# Summary of volume per atom and maximum atomic spin moment in crystals of two elements

PBEsol calculations in VASP 6.6.1 give the volume per atom and maximum atomic spin moment shown below for 12 crystals of two elements. The mean atomic mass is not a calculated result but follows from the formula.

| crystal | volume per atom (Å³) | max. spin moment of an atom (μB) | mean atomic mass (u) |
|---|---|---|---|
| MnSe (Cmcm) | 18.12 | 3.93 | 67 |
| NdGa3 (Cu3Au type) | 19.32 | 3.00 | 88 |
| FeNi2 (Cmcm) | 10.65 | 2.64 | 58 |
| FeIr (R-3m) | 12.79 | 2.44 | 124 |
| CrS2 (Pa-3) | 14.84 | 2.28 | 39 |
| CoPt (NiAs type) | 13.07 | 1.88 | 127 |
| Co2Rh (I4/mcm) | 12.74 | 1.76 | 74 |
| Co3Pd (P-6m2) | 11.59 | 1.72 | 71 |
| CoRh (Imma) | 12.12 | 1.68 | 81 |
| CoCu3 (Pmmm) | 11.11 | 1.45 | 62 |
| Fe2N (Pbcn) | 9.00 | 1.40 | 42 |
| Ti2O3 (R3m) | 10.74 | 0.64 | 29 |

The maximum atomic spin moment spans from 0.64 μB for Ti2O3 to 3.93 μB for MnSe. Broadly, a crystal with a larger maximum atomic spin moment also has a larger volume per atom. An exception: FeNi2 has the larger maximum atomic spin moment (2.64 μB against 1.76 μB for Co2Rh) but a smaller volume per atom (10.65 Å³ against 12.74 Å³).